The table below lists the elastic constant C12, estimated Vickers hardness and density of 7 crystals that contain gallium, which I calculated with PBE in the unnamed code.

| crystal | C12 (GPa) | estimated Vickers hardness (GPa) | density (g/cm³) |
|---|---|---|---|
| Ga2InAs2N (P3m1) | 66 | 2.37 | 5.4 |
| Ga7Sb3As4 (R3) | 30 | 4.95 | 5.2 |
| AlGa2In2Sb5 (R3m) | 27 | 3.50 | 5.1 |
| Ga7Sb3AsP3 (R3) | 33 | 5.82 | 4.9 |
| AlGa4P5 (I-4m2) | 26 | 7.60 | 3.7 |
| GaAlP2 (R3m) | 48 | 7.39 | 3.2 |
| GaAlP2 (P-4m2) | 29 | 7.38 | 3.2 |

Crystals with a higher density tend to have a lower estimated Vickers hardness, although the trend is not without exceptions. This does not hold for AlGa4P5 and GaAlP2 (P-4m2). Although the density of AlGa4P5 is higher (3.7 g/cm³ compared with 3.2 g/cm³), its estimated Vickers hardness of 7.60 GPa is higher than the 7.38 GPa of GaAlP2 (P-4m2).

The calculations used PBE, which usually gives slightly larger volumes than measurement and hence slightly lower densities. Whether all of these crystals can be prepared is not something these calculations show. Several exist only as hypothetical structures.